Using r2SCAN as implemented in GPAW 26.7.0, the formation energies were computed for 12 crystals that contain nickel. The table summarizes these values. The mean atomic mass is not a result of the calculations. It follows directly from the chemical formula.

| crystal | structure | formation energy (eV/atom) | mean atomic mass (u) |
|---|---|---|---|
| CoNi3RuSi10 | Imm2 | -0.39 | 41 |
| CoNi3Si2 | Pmc2_1 | -0.46 | 49 |
| NiAuSn8 | C222 | 0.01 | 121 |
| Ni2SeS | R3m | -0.39 | 57 |
| CoNi2B3 | C2/m | -0.25 | 35 |
| VNi3 | Pmmn | -0.21 | 57 |
| NbNi6Mo | P-6m2 | -0.13 | 68 |
| Ni2Cu3Ag4Sn3 | P3m1 | 0.16 | 91 |
| ScNi2Pt3 | Cmmm | -0.53 | 125 |
| HfNi4AsP | Cmmm | -0.64 | 74 |
| Ni3PtSi4 | Pm | -0.51 | 60 |
| Al5Ni3CuRu | P4mm | -0.61 | 48 |

The mean atomic mass does not follow the formation energy in any evident way here. Of all the entries, HfNi4AsP shows the lowest formation energy and Ni2Cu3Ag4Sn3 the highest, with values of -0.64 eV/atom and 0.16 eV/atom respectively.